The following table contains the defect formation energy and maximum gap near the Fermi level of 18 hydrogen interstitials. All values are calculated, using PBE in ABINIT.

| crystal | crystal structure | defect | defect formation energy (eV) | max. gap near the Fermi level (eV) |
|---|---|---|---|---|
| SiO2 | rutile | H interstitial, cell of 49 atoms | 5.2 | 5.064 |
| Al5GaN6 | Cm | H interstitial, cell of 37 atoms | 3.2 | 2.574 |
| GaAl3N4 | Pmc2_1 | H interstitial, cell of 33 atoms | 3.2 | 2.581 |
| Mg2Al3GaO8 | C2/m | H interstitial, cell of 29 atoms | 3.1 | 3.054 |
| SiC | P6_3mc | H interstitial, +1.2% biaxial strain in the (0001) plane, cell of 33 atoms | 3.1 | 1.442 |
| Si5GeN8 | I-4 | H interstitial, cell of 29 atoms | 2.7 | 2.740 |
| NaHO | P2_1/m | H interstitial, cell of 25 atoms | 2.3 | 2.269 |
| SiGe5N8 | Pm | H interstitial, cell of 29 atoms | 2.1 | 2.151 |
| ZrO2 | P2_1/c | H interstitial, cell of 25 atoms | 2.0 | 3.613 |
| Al6GaBN8 | P-42m | H interstitial, cell of 33 atoms | 1.7 | 2.371 |
| Si7Ge3 | Cm | H interstitial, cell of 31 atoms | 1.5 | 0.462 |
| Si | I4_1/amd | H interstitial, +1% biaxial strain in the (001) plane, cell of 33 atoms | 1.5 | 0.301 |
| AlIn2N3 | Cmc2_1 | H interstitial, cell of 25 atoms | 1.4 | 0.550 |
| Ga2CdO4 | spinel | H interstitial, cell of 29 atoms | 1.4 | 1.481 |
| Ga2O3 | C2/m | H interstitial, cell of 31 atoms | 1.1 | 1.897 |
| Cs2InAgBr6 | Fm-3m | H interstitial, cell of 31 atoms | 0.9 | 0.560 |
| In2SiGeO7 | Cm | H interstitial, cell of 34 atoms | 0.6 | 2.175 |
| Li2AlAgN2 | Pmn2_1 | H interstitial, cell of 25 atoms | 0.0 | 0.626 |

The highest defect formation energy in the table belongs to the H interstitial in SiO2, at 5.2 eV. The lowest belongs to the H interstitial in Li2AlAgN2, at 0.0 eV. Crystals with a larger maximum gap near the Fermi level tend to have a higher defect formation energy as well.

The H interstitial in Al6GaBN8 and the H interstitial in SiC run against this tendency. The H interstitial in Al6GaBN8 has the larger maximum gap near the Fermi level of the two (2.371 eV against 1.442 eV), yet its defect formation energy is lower (1.7 eV against 3.1 eV). The comparison of the H interstitial in In2SiGeO7 with the H interstitial in Si7Ge3 gives one more exception. The H interstitial in In2SiGeO7 has the larger maximum gap near the Fermi level (2.175 eV, against 0.462 eV for the H interstitial in Si7Ge3), while its defect formation energy of 0.6 eV is nonetheless lower than the 1.5 eV found for the H interstitial in Si7Ge3. Of the crystals in the table, 3 contain indium. Their mean defect formation energy is 1.0 eV, while that of the other crystals is 2.3 eV. The energies listed are those of neutral defects, referenced to atoms exchanged with the pure elements.